**Calculated density and volume per atom for crystals that contain ruthenium**

For 17 crystals that contain ruthenium, the table gives the density and volume per atom as calculated with PBE using VASP. The mean atomic mass is not a calculated result but follows from the formula.

| crystal | density (g/cm³) | volume per atom (Å³) | mean atomic mass (u) |
|---|---|---|---|
| Ru2C3 (P-3m1) | 8.2 | 9.7 | 47.6 |
| RuH2Cl (P1) | 5.5 | 10.4 | 34.6 |
| TiRuO4 (I-4m2) | 4.9 | 12.1 | 35.5 |
| Ru3B2 (Pn-3m) | 8.1 | 13.2 | 65.0 |
| CoRu5 (P-6m2) | 11.7 | 13.4 | 94.0 |
| IrRu2 (cubic Laves) | 14.8 | 14.8 | 131.5 |
| InRu3 (R-3c) | 10.9 | 15.9 | 104.5 |
| Ti2Ru (P-6m2) | 6.7 | 16.1 | 65.6 |
| Ti4Ru (Fmmm) | 5.9 | 16.3 | 58.5 |
| Ru4Si3 (P6/mmm) | 6.9 | 16.8 | 69.8 |
| Ru2Mo (antifluorite) | 9.7 | 16.9 | 99.4 |
| TlRu (WC type) | 13.7 | 18.5 | 152.7 |
| PdRu4 (P4/mmm) | 8.2 | 20.8 | 102.1 |
| AlRu4 (P6/mmm) | 6.6 | 21.8 | 86.3 |
| In4Ru (Im-3m) | 7.5 | 24.8 | 112.1 |
| In4Ru (P4/nbm) | 7.4 | 25.2 | 112.1 |
| RuBr4 (P6/mmm) | 4.8 | 29.2 | 84.1 |

Of the crystals listed, IrRu2 has the highest density, at 14.8 g/cm³, and RuBr4 the lowest, at 4.8 g/cm³. As a rule, the mean atomic mass is higher where the density is higher, with some exceptions. Ru2C3 has a higher density than AlRu4 (8.2 g/cm³ against 6.6 g/cm³). Its mean atomic mass, at 47.6 u, is nevertheless lower than the 86.3 u of AlRu4. Because density is the mean atomic mass divided by the volume per atom, the larger volume per atom of AlRu4 decides the comparison. It is 21.8 Å³, against 9.7 Å³ for Ru2C3, so AlRu4 is the less dense of the two in spite of its heavier atoms. A further exception: CoRu5 has a higher density than In4Ru (Im-3m) (11.7 g/cm³ against 7.5 g/cm³), while the mean atomic mass of CoRu5 (94.0 u) is lower than that of In4Ru (Im-3m) (112.1 u). In4Ru (Im-3m) has heavier atoms than CoRu5 and is still less dense. This follows from its larger volume per atom, 24.8 Å³ against 13.4 Å³, with density being mean atomic mass over volume per atom. A mean density of 5.8 g/cm³ holds for the 3 crystals that contain titanium, and one of 8.9 g/cm³ for the others.